# Computed formation energy, band gap and mean nearest-neighbour distance of crystals that contain strontium

The formation energy, band gap and mean nearest-neighbour distance in the following table are calculated values. They were obtained with HSE06 in the unnamed plane-wave code for 11 crystals that contain strontium. Keep in mind that these results do not show whether every crystal here can actually be made, and some are known only from calculations.

```
crystal             formation energy (eV/atom)  band gap (eV)  mean nearest-neighbour distance (Å)
SrPd4O8 (R-3m)                           -0.61            0.0                               2.0569
SrGa3Pt (I4mm)                           -0.73            0.0                               2.6721
Sr2NiCuAs2 (P-6m2)                       -0.89            0.0                               2.6741
SrPbO2 (P-3m1)                           -1.69            1.6                               2.5676
SrWS4 (I4_1/a)                           -1.03            2.0                               2.3394
Sr3PbO4 (Pm-3m)                          -2.30            2.2                               2.5823
SrCaTiPtO6 (I-4)                         -2.41            2.6                               2.0538
SrNb6O16 (Amm2)                          -2.81            3.2                               1.9479
SrMnTeO6 (P312)                          -1.83            4.0                               1.9697
Sr2SnO4 (Cmce)                           -2.43            4.7                               2.1520
Sr4CaO5 (I4/m)                           -2.79            4.9                               2.4910
```

Crystals with a larger band gap tend to have a lower formation energy. SrMnTeO6 and SrCaTiPtO6 go against this tendency. The band gap is 4.0 eV for SrMnTeO6 and 2.6 eV for SrCaTiPtO6, so it is larger for SrMnTeO6, but the formation energy of SrMnTeO6 is higher: -1.83 eV/atom compared with -2.41 eV/atom. Averaged over the 8 crystals that contain oxygen, the band gap comes to 2.9 eV. The other crystals average 0.7 eV.